**Calculated work function and density of states near the Fermi level of films with (11-20) faces**

Here we collect 12 films with (11-20) faces and their work function and density of states near the Fermi level. Every value was calculated with optB88-vdW, using CP2K 2026.2. The crystal structures had been relaxed with r2SCAN before these calculations.

```
crystal          crystal structure    film  work function (eV)  DOS within 0.2 eV of the Fermi level (states/eV per atom)
Al4CuPt(11-20)                R-3m   4.1 Å                 4.7                                                      0.575
CdSnAs2(11-20)                R-3m   6.0 Å                 4.6                                                      0.806
TaSiC2(11-20)                  R3m   8.0 Å                 4.4                                                      0.240
NbN(11-20)                 WC type  10.3 Å                 4.4                                                      0.472
RuMo(11-20)                WC type   6.8 Å                 4.2                                                      1.181
TiTaCN(11-20)                  R3m   6.1 Å                 4.1                                                      0.460
ZrHfN2(11-20)                P-6m2   4.7 Å                 3.9                                                      0.658
ZrNbC2(11-20)                 R-3m   6.4 Å                 3.8                                                      0.431
MgZr(11-20)                   R-3m   9.1 Å                 3.5                                                      0.893
Zr2CN(11-20)                  R-3m   6.5 Å                 3.5                                                      0.510
ZrHfTiN3(11-20)               P3m1   7.8 Å                 3.4                                                      0.526
YB2(11-20)                  P6/mmm  11.5 Å                 3.2                                                      0.389
```

There is no clear pattern linking the density of states near the Fermi level to the work function in this table.